This table gives calculated distance to the site's neighbours and change in volume per atom for 13 hafnium-doped crystals. The calculations used PBEsol and were run in the unnamed code.

```
crystal     crystal structure                      defect  mean distance to neighbours (Å)  change in volume (%)
BaSrZrTiO6             P4_2/m  Hf-doped, cell of 40 atoms                             2.07                  -0.2
ZnWO4                    P2/c  Hf-doped, cell of 24 atoms                             2.09                   1.0
AcN                  wurtzite  Hf-doped, cell of 36 atoms                             2.09                  -2.8
TaNO                   P2_1/c  Hf-doped, cell of 24 atoms                             2.16                   1.2
MoN                  P6_3/mmc  Hf-doped, cell of 72 atoms                             2.22                   0.4
Zr3TaC4                 Pm-3m  Hf-doped, cell of 32 atoms                             2.29                  -0.2
InAs              zinc blende  Hf-doped, cell of 54 atoms                             2.59                   0.3
LaAlO3                   R-3c  Hf-doped, cell of 40 atoms                             2.61                  -0.6
TiSe                NiAs type  Hf-doped, cell of 36 atoms                             2.63                   0.8
TiNbAl2Ru4               R-3m  Hf-doped, cell of 32 atoms                             2.67                   0.5
Ti2TaNbRu4             P4/mmm  Hf-doped, cell of 32 atoms                             2.71                   0.4
TiW                      Cmmm  Hf-doped, cell of 32 atoms                             2.78                   0.9
ThCr2Si2               I4/mmm  Hf-doped, cell of 25 atoms                             3.13                  -3.3
```

Knowing the distance to the site's neighbours of a crystal in this table gives little indication of its change in volume per atom. The change in volume per atom of Hf-doped BaSrZrTiO6 is -0.2 %, that of Hf-doped AcN is -2.8 %, even though their distance to the site's neighbours is nearly identical (2.07 Å and 2.09 Å). At 1.2 %, Hf-doped TaNO has the largest change in volume per atom in the table, and Hf-doped ThCr2Si2, at -3.3 %, has the smallest.